## Films that contain sulfur: band gap, electron affinity, mean nearest-neighbour distance and ionisation energy

Below are 13 films that contain sulfur. For each one, the table shows the band gap, electron affinity, mean nearest-neighbour distance and ionisation energy that come out of our r2SCAN calculations in the unnamed code.

```
crystal            crystal structure    film  band gap (eV)  electron affinity (eV)  mean nearest-neighbour distance (Å)  ionisation energy (eV)
LaAgSO(100)                   P4/nmm  12.3 Å           1.45                     2.6                                2.447                     4.1
ThSO(100)                     P4/nmm   9.8 Å           2.32                     2.8                                2.511                     5.1
MgZn4SeS4(11-20)                 R3m   5.8 Å           2.96                     3.2                                2.300                     6.2
ZnS(11-20)                  wurtzite   7.7 Å           3.25                     3.2                                2.269                     6.5
SrAlGaS4(101)                 P4/nbm   9.2 Å           3.01                     3.2                                2.313                     6.3
BaTiS4(001)                     C2/c   5.6 Å           1.84                     3.5                                2.309                     5.4
Ag3AsS4(100)                  Pmn2_1   3.9 Å           1.84                     3.8                                2.250                     5.7
MgHgS2(010)                       Cm   6.2 Å           2.18                     3.9                                2.423                     6.1
Zn2Cd2SeS3(11-20)                R3m  10.0 Å           2.13                     4.0                                2.389                     6.1
Cu2GeS3(100)                    Imm2   3.7 Å           1.06                     4.0                                2.178                     5.0
Sc2TeS2(010)                    Immm  10.1 Å           1.58                     4.2                                2.571                     5.7
Cd3SeS2(100)                    Imm2  10.4 Å           1.87                     4.2                                2.521                     6.1
In3BiS6(010)                  P2_1/m   5.8 Å           0.91                     4.8                                2.448                     5.7
```

Band gap and ionisation energy tend to move together here: a larger band gap usually comes with a higher ionisation energy. Compare ThSO(100) with Ag3AsS4(100). With 2.32 eV against 1.84 eV, ThSO(100) has the larger band gap, yet its ionisation energy of 5.1 eV comes out lower than the 5.7 eV we find for Ag3AsS4(100). Averaging the band gap over the 3 crystals that contain zinc gives 2.78 eV. Over the remaining crystals it gives 1.81 eV. Of all these crystals, In3BiS6(010) shows the smallest band gap at 0.91 eV, while ZnS(11-20) reaches 3.25 eV, the largest band gap here.